Here are 7 crystals of space group P4mm. For each one the table gives the volume per atom, Debye temperature and product of resistivity and mean free path. These are calculated values, from PBEsol runs in VASP 6.6.1.

| crystal | volume per atom (Å³) | elastic Debye temperature (K) | resistivity × mean free path (×10⁻¹⁶ Ω m²) |
|---|---|---|---|
| TaNbW2 | 16.5 | 332.54 | 7.02 |
| NbAlPtRu | 14.7 | 375.49 | 8.89 |
| TaAlCoRu | 13.6 | 406.99 | 13.42 |
| TiAlNiRu | 13.1 | 508.93 | 17.03 |
| AlCuIrRu | 13.0 | 405.07 | 9.65 |
| TiAlCoRh | 12.9 | 446.37 | 14.67 |
| Al3NiRhRu | 12.7 | 549.67 | 16.30 |

The highest Debye temperature belongs to Al3NiRhRu, with 549.67 K. The lowest Debye temperature belongs to TaNbW2, with 332.54 K. Here Debye temperature and product of resistivity and mean free path mostly rise together. A higher Debye temperature usually comes with a larger product of resistivity and mean free path. Al3NiRhRu is an exception. Its Debye temperature is higher than that of TiAlNiRu (549.67 K against 508.93 K). Yet its product of resistivity and mean free path is smaller: 16.30 ×10⁻¹⁶ Ω m² against 17.03 ×10⁻¹⁶ Ω m².